Crystals that contain silicon: elastic constant C44, volume per atom and elastic constant C11

The table lists the elastic constant C44, volume per atom and elastic constant C11 of 9 crystals that contain silicon, calculated with PET-OMAD-S in UPET. The mean atomic mass follows directly from the formula.

```
crystal	C44 (GPa)	mean atomic mass (u)	volume per atom (Å³)	C11 (GPa)
Ru4Si3C (R3)	75	62.6	12.33	356
TaSi2 (P6_422)	120	79.0	14.31	339
Pd4SiGe (P-6)	76	87.7	14.32	253
Ta2Si (I4/mcm)	110	130.0	15.82	293
SrCu2SiS4 (I-42m)	25	46.4	19.16	117
Si5Sn (P3m1)	33	43.2	22.15	132
Si5Ge3Sn2 (R3m)	28	59.6	23.21	106
BaLaAl2Si2 (P6/mmm)	34	64.4	25.00	98
SiSe2 (I-42d)	25	62.0	25.37	40
```

Ru4Si3C has the highest elastic constant C11 in the table, 356 GPa, and SiSe2 the lowest, 40 GPa. In most pairs of crystals, the one with the higher elastic constant C11 has the smaller volume per atom. The trend fails for Ta2Si against Pd4SiGe. With the higher elastic constant C11 (293 GPa against 253 GPa), Ta2Si has the larger volume per atom (15.82 Å³ against 14.32 Å³).